### Crystals of space group I4/mmm compared by elastic constant C44, mean nearest-neighbour distance and elastic constant C33

For 7 crystals of space group I4/mmm, the elastic constant C44, mean nearest-neighbour distance and elastic constant C33 were calculated with LDA, using GPAW, and the results are collected in the following table.

| crystal | C44 (GPa) | mean nearest-neighbour distance (Å) | C33 (GPa) |
|---|---|---|---|
| Au | 46 | 2.83 | 262 |
| In | 12 | 3.22 | 56 |
| C | 468 | 1.51 | 1265 |
| BaPd2P2 | 68 | 2.58 | 170 |
| Ga | 10 | 2.89 | 65 |
| TaW2 | 126 | 2.72 | 479 |
| Ge | 40 | 2.43 | 140 |

Within this set, the largest mean nearest-neighbour distance belongs to In (3.22 Å), while the smallest mean nearest-neighbour distance is found for C (1.51 Å). A higher elastic constant C44 is, for the most part, accompanied by a smaller mean nearest-neighbour distance. One departure concerns TaW2 and Ge. With an elastic constant C44 of 126 GPa, TaW2 exceeds Ge (40 GPa), while its mean nearest-neighbour distance, at 2.72 Å, is larger than that of Ge, at 2.43 Å.